For this exercise, the density of states near the Fermi level and work function of 6 films with (110) faces were calculated with vdW-DF, using SIESTA 5.4.2, and collected in the table below. The calculations started from structures that had been relaxed with PBE.

```
crystal       crystal structure    film  DOS within 0.2 eV of the Fermi level (states/eV per atom)  work function (eV)
TiCo(110)             CsCl type   6.3 Å                                                       0.75                 3.7
TiC(110)              rock salt  19.9 Å                                                       0.25                 3.8
MnNi(110)                P4/mmm   6.2 Å                                                       0.67                 4.4
MnCo3(110)                 Pmmm   8.1 Å                                                       1.38                 4.5
Al2CoRu(110)            Heusler   4.2 Å                                                       1.54                 4.6
AlFe2W(110)             Heusler   8.3 Å                                                       0.76                 4.6
```

Crystals with a higher density of states near the Fermi level mostly had a larger work function as well, though the tendency was not strict. This did not hold for TiCo(110) and TiC(110). Although the density of states near the Fermi level was higher for TiCo(110) (0.75 states/eV per atom) than for TiC(110) (0.25 states/eV per atom), the work function of TiCo(110) (3.7 eV) was smaller than that of TiC(110) (3.8 eV). Nearly equal densities of states near the Fermi level did not mean similar work functions: TiCo(110) and AlFe2W(110), at 0.75 states/eV per atom and 0.76 states/eV per atom, had work functions of 3.7 eV and 4.6 eV. In this set, the density of states near the Fermi level ranged from 0.25 states/eV per atom for TiC(110) to 1.54 states/eV per atom for Al2CoRu(110).